The table below lists elastic constant C11, longitudinal speed of sound, bulk modulus and Poisson's ratio for 8 crystals of space group R-3m, all calculated with PET-OMat-S in UPET.

```
crystal     C11 (GPa)  longitudinal speed of sound (km/s)  bulk modulus (GPa)  Poisson's ratio
Al7Pt             104                               4.796               84.25            0.381
AuIrS2            155                               4.093              113.42            0.359
Ti3Co4Ag          251                               5.446              160.56            0.359
Zn3In2             78                               2.970               40.83            0.356
NiAg              221                               4.542              133.67            0.333
La4Se3             78                               3.553               48.52            0.313
MnNi2Pt           265                               4.572              154.70            0.303
ScAl4Ga3N8        459                               8.840              213.05            0.216
```

For the longitudinal speed of sound, the extremes are ScAl4Ga3N8 (8.840 km/s) and Zn3In2 (2.970 km/s). The bulk modulus and the longitudinal speed of sound move in the same direction for most of these crystals, with a higher bulk modulus generally meaning a higher longitudinal speed of sound. Look at NiAg and Al7Pt to see that the rule is not strict: NiAg has a higher bulk modulus (133.67 GPa against 84.25 GPa), but a lower longitudinal speed of sound (4.542 km/s against 4.796 km/s).